For 10 crystals that contain nitrogen, the elastic constant C11, elastic constant C13, Young's modulus and elastic constant C12 were calculated with MACE-MPA-0 using MACE. The results are given in the table below.

| crystal | structure | C11 (GPa) | C13 (GPa) | Young's modulus (GPa) | C12 (GPa) |
|---|---|---|---|---|---|
| Al3In3As4N2 | P3m1 | 89.3 | 53 | 53.5 | 66.1 |
| VAlN2 | P-4m2 | 213.7 | 128 | 115.5 | 111.3 |
| NbMnN | I-4m2 | 318.6 | 62 | 192.6 | 110.3 |
| ZnSiN2 | P-6m2 | 246.2 | 169 | 198.6 | 182.7 |
| Ti2Mo2CN | I-4m2 | 417.9 | 108 | 215.8 | 157.5 |
| AlGa2N3 | I-4m2 | 328.9 | 126 | 249.8 | 27.1 |
| Mn6PtRuN2 | P4/mmm | 260.5 | 90 | 252.4 | 79.6 |
| Zr3HfRu2N6 | P-3m1 | 362.3 | 153 | 252.5 | 157.2 |
| HfMoN2 | P-6m2 | 432.1 | 178 | 327.3 | 180.4 |
| TaW2N3 | P-62c | 688.2 | 271 | 437.9 | 369.5 |

With 437.9 GPa, TaW2N3 showed the highest Young's modulus of all entries. At the other end, the Young's modulus of Al3In3As4N2 was 53.5 GPa. When the crystals were compared pairwise, the one with the higher Young's modulus usually also had the higher elastic constant C11. Compared with Ti2Mo2CN, Mn6PtRuN2 had a higher Young's modulus (252.4 GPa against 215.8 GPa) but a lower elastic constant C11 (260.5 GPa against 417.9 GPa), contrary to the trend.